# Calculated formation energy and density of states near the Fermi level of crystals that contain iron

Listed below are 18 crystals that contain iron, each with its formation energy and density of states near the Fermi level as calculated with PBE in VASP 6.6.1.

| crystal | structure | formation energy (eV/atom) | DOS within 0.2 eV of the Fermi level (states/eV per atom) |
|---|---|---|---|
| NbFePb2O6 | P4/mmm | -1.709 | 0.27 |
| La2ScFeO6 | P-6m2 | -2.894 | 0.28 |
| FeB4 | Pnnm | -0.171 | 0.34 |
| Fe3NiP4 | Pm | -0.588 | 0.40 |
| AlFe6AsN2 | I-42m | -0.169 | 0.62 |
| MnFe4Co3 | Cmmm | -0.007 | 0.62 |
| FePd | P4/mmm | -0.055 | 0.69 |
| MnFe4Pd3Pt2 | Pm | -0.144 | 0.71 |
| AlFePN | P3m1 | 0.022 | 0.71 |
| Fe2Co3Ni3 | P-4m2 | -0.048 | 0.78 |
| Nb3V3Fe2 | R3m | -0.041 | 0.81 |
| FeNiW6 | Pm-3 | 0.136 | 0.92 |
| FeAs | NiAs type | -0.133 | 0.95 |
| Fe2CoNi | Imm2 | 0.048 | 1.00 |
| FeNi6Pt | Fm-3m | -0.069 | 1.18 |
| TiNbFe4 | F-43m | -0.223 | 1.31 |
| Li3Fe | Cu3Au type | 0.412 | 1.32 |
| Y4MgScFe2 | R-3m | 0.193 | 1.64 |

Where the density of states near the Fermi level is higher, the formation energy is usually higher too. For TiNbFe4, the density of states near the Fermi level of 1.31 states/eV per atom exceeds the 0.62 states/eV per atom of MnFe4Co3, yet its formation energy is lower, -0.223 eV/atom against -0.007 eV/atom, contrary to the trend. A further exception is found for FeNi6Pt and AlFePN. FeNi6Pt has the higher density of states near the Fermi level (1.18 states/eV per atom against 0.71 states/eV per atom), yet its formation energy of -0.069 eV/atom is lower than the 0.022 eV/atom of AlFePN. Between NbFePb2O6 and Y4MgScFe2 lies the full spread in density of states near the Fermi level, from 0.27 states/eV per atom to 1.64 states/eV per atom. Not all of these crystals are necessarily makeable, and calculations of this kind do not settle the question. Some exist only on paper.